**Change in volume per atom, maximum gap near the Fermi level and distance to the site's neighbours of sulfur-doped crystals that contain nitrogen**

The table lists change in volume per atom, maximum gap near the Fermi level and distance to the site's neighbours for 7 sulfur-doped crystals that contain nitrogen. All values were calculated with PBEsol in VASP.

| crystal | crystal structure | defect | change in volume (%) | max. gap near the Fermi level (eV) | mean distance to neighbours (Å) |
|---|---|---|---|---|---|
| BN | wurtzite | S-doped, cell of 36 atoms | 4.2 | 3.970 | 1.801 |
| GaAl3N4 | P-43m | S-doped, cell of 32 atoms | 3.9 | 2.474 | 2.253 |
| AlBN2 | Pm | S-doped, cell of 32 atoms | 6.9 | 1.381 | 1.956 |
| InAlN2 | P3m1 | S-doped, cell of 36 atoms | 3.6 | 0.262 | 2.326 |
| Sr2BBrN2 | R-3m | S-doped, cell of 24 atoms | -1.4 | 2.567 | 3.077 |
| GaN | wurtzite | S-doped, cell of 36 atoms | 4.4 | 1.660 | 2.276 |
| Si3N4 | I-43d | S-doped, cell of 28 atoms | 4.5 | 2.862 | 2.124 |

The trend is negative. A larger distance to the site's neighbours usually comes with a smaller change in volume per atom. S-doped Si3N4 goes against this trend. Its distance to the site's neighbours is larger than that of S-doped BN, 2.124 Å against 1.801 Å. Yet its change in volume per atom is larger, 4.5 % against 4.2 %. At the top of the change in volume per atom range is S-doped AlBN2, with 6.9 %. At the bottom is S-doped Sr2BBrN2, with -1.4 %.